Calculations with G0W0@PBE in VASP 6.6.1 provided the band gaps for the 7 crystals of four elements in the following table. Before these calculations, all structures had been relaxed with PBE. Mean atomic masses were obtained from the formulas, not from the calculations.

```
crystal              band gap (eV)  mean atomic mass (u)
Li6BrClO2 (P4/mmm)            6.67                  18.9
LaScAl2O6 (R32)               5.98                  33.4
CsKSnCl6 (F-43m)              5.12                  55.9
K2NbSbO6 (Fm-3m)              3.51                  38.9
AlGa2As2P (I-4m2)             1.90                  57.9
CaTiTeO2 (P4/mmm)             1.30                  49.5
Zr4Co4BiSb3 (P-43m)           1.21                  97.9
```

Among these crystals, the largest band gap belongs to Li6BrClO2, at 6.67 eV, and the smallest to Zr4Co4BiSb3, at 1.21 eV. There is a tendency for the mean atomic mass to be lower where the band gap is larger. For CsKSnCl6 and K2NbSbO6, the tendency is reversed. Although CsKSnCl6 has the larger band gap (5.12 eV against 3.51 eV), its mean atomic mass of 55.9 u is higher than that of K2NbSbO6, 38.9 u.